Below are 9 crystals of space group C222 with their minimum direct gap and volume per atom. We computed them with r2SCAN, using VASP 6.6.1.

```
crystal,minimum direct gap (eV),volume per atom (Å³)
Cd3Te2Se,0.6,29.48
Al6AsP5,1.9,20.86
ScNb2AlO8,2.3,12.30
ScNb2GaO8,2.5,12.77
Hf3TiO8,3.5,13.23
ZrHfGe2O8,3.7,12.31
Zr2HfSiO8,3.9,12.63
Ti2SnO6,4.1,20.93
Hf2GeO6,5.1,21.67
```

In this set, the volume per atom does not follow the minimum direct gap in any clear way. Across the table, the volume per atom ranges from 12.30 Å³ for ScNb2AlO8 to 29.48 Å³ for Cd3Te2Se.